For 15 crystals of space group Amm2 we calculated the band gaps with HSE06@PBE, using GPAW 26.7.0, and the results are collected in the following table. We took the crystal structures as relaxed beforehand with rev-vdW-DF2. The mean atomic mass simply follows from each formula and does not come from the calculations.

```
crystal,band gap (eV),mean atomic mass (u)
AlGa3B2N6,3.30,28
Na2ICl,3.98,52
Sn6SeO5,0.70,73
MoSiH4N2,2.60,20
WMoO6,1.81,47
Pb2AsI,0.50,154
K2ICl,4.89,60
In2ICl,1.39,98
In2BrCl,1.49,86
InBN2,1.61,38
InAgBrCl,1.77,85
HgSbI2N,2.07,118
Pb8Se7S,0.69,140
In2IBr,1.51,109
AlB2N3,4.48,15
```

Of the crystals in the table, K2ICl has the largest band gap, at 4.89 eV, and Pb2AsI has the smallest band gap, at 0.50 eV. As a rule of thumb for this table, the band gap is smaller in crystals whose mean atomic mass is higher. The tendency does not hold everywhere. Compare HgSbI2N and Sn6SeO5: the mean atomic mass is 118 u for HgSbI2N and 73 u for Sn6SeO5, while the band gap is 2.07 eV for HgSbI2N and 0.70 eV for Sn6SeO5, so the band gap of HgSbI2N is larger. Calculations of this kind do not show whether all of these crystals can actually be made, and some of them exist only on paper.